Volume per atom, formation energy, band gap and net spin moment per atom for a set of crystals that contain oxygen

The table below lists the volume per atom, formation energy, band gap and net spin moment per atom of 6 crystals that contain oxygen, all calculated at the PBEsol level with Quantum ESPRESSO 7.5. Calculations of this kind do not reveal whether all of these crystals can actually be made, and some of them exist only on paper.

```json
[
  {"crystal": "LiFePO4 (Pnma)", "volume per atom (Å³)": 10.221, "formation energy (eV/atom)": -1.9911, "band gap (eV)": 0.185, "net moment per atom (μB)": 0.57},
  {"crystal": "Ba2TiVO6 (P4/mmm)", "volume per atom (Å³)": 12.272, "formation energy (eV/atom)": -3.0036, "band gap (eV)": 0.000, "net moment per atom (μB)": 0.07},
  {"crystal": "SrFeO3 (cubic perovskite)", "volume per atom (Å³)": 10.886, "formation energy (eV/atom)": -2.1298, "band gap (eV)": 0.000, "net moment per atom (μB)": 0.69},
  {"crystal": "BaHfTi2O6 (I-42m)", "volume per atom (Å³)": 11.784, "formation energy (eV/atom)": -2.9778, "band gap (eV)": 0.000, "net moment per atom (μB)": 0.20},
  {"crystal": "La6TiVO12 (P-62m)", "volume per atom (Å³)": 19.834, "formation energy (eV/atom)": -3.0850, "band gap (eV)": 0.000, "net moment per atom (μB)": 0.12},
  {"crystal": "ZrHf2VO8 (Cmmm)", "volume per atom (Å³)": 11.793, "formation energy (eV/atom)": -3.2088, "band gap (eV)": 0.000, "net moment per atom (μB)": 0.08}
]
```

At −1.9911 eV/atom, the formation energy of LiFePO4 is the highest in the table, whereas that of ZrHf2VO8, at −3.2088 eV/atom, is the lowest. On the whole, crystals with a higher formation energy have a smaller volume per atom, though the tendency is not without exceptions. Compare Ba2TiVO6 with ZrHf2VO8. With −3.0036 eV/atom against −3.2088 eV/atom, Ba2TiVO6 has a higher formation energy, yet its volume per atom of 12.272 Å³ is larger than the 11.793 Å³ of ZrHf2VO8.